Point defects in crystals that contain hydrogen: substitution energy and density of states near the Fermi level

Calculations with PBE in VASP gave the substitution energy and density of states near the Fermi level of the 7 point defects in crystals that contain hydrogen listed here.

| crystal | crystal structure | defect | substitution energy (eV) | DOS within 0.4 eV of the Fermi level (states/eV per atom) |
|---|---|---|---|---|
| Ca2ZnGe3H2 | Pm | Rb-doped, cell of 32 atoms | 1.87 | 0.11 |
| SrGa2H2 | P-3m1 | Zr-doped, cell of 40 atoms | 2.70 | 0.15 |
| LaNdH6 | R-3m | Ba-doped, cell of 32 atoms | 1.86 | 0.23 |
| HfTiH4 | R-3m | V-doped, cell of 24 atoms | 1.14 | 0.44 |
| CrH2 | fluorite | Zr-doped, cell of 24 atoms | -1.61 | 0.55 |
| ZrTi2H3 | Ama2 | Sn-doped, cell of 24 atoms | -0.35 | 0.58 |
| V2H | C2/m | Bi-doped, cell of 36 atoms | 1.33 | 0.64 |

A higher substitution energy mostly went together with a lower density of states near the Fermi level. Compared with Zr-doped CrH2, Bi-doped V2H had a higher substitution energy, 1.33 eV against -1.61 eV, but a higher density of states near the Fermi level, 0.64 states/eV per atom against 0.55 states/eV per atom, contrary to the tendency. Of the crystals listed, Bi-doped V2H had the highest density of states near the Fermi level, 0.64 states/eV per atom, and Rb-doped Ca2ZnGe3H2 had the lowest density of states near the Fermi level, 0.11 states/eV per atom.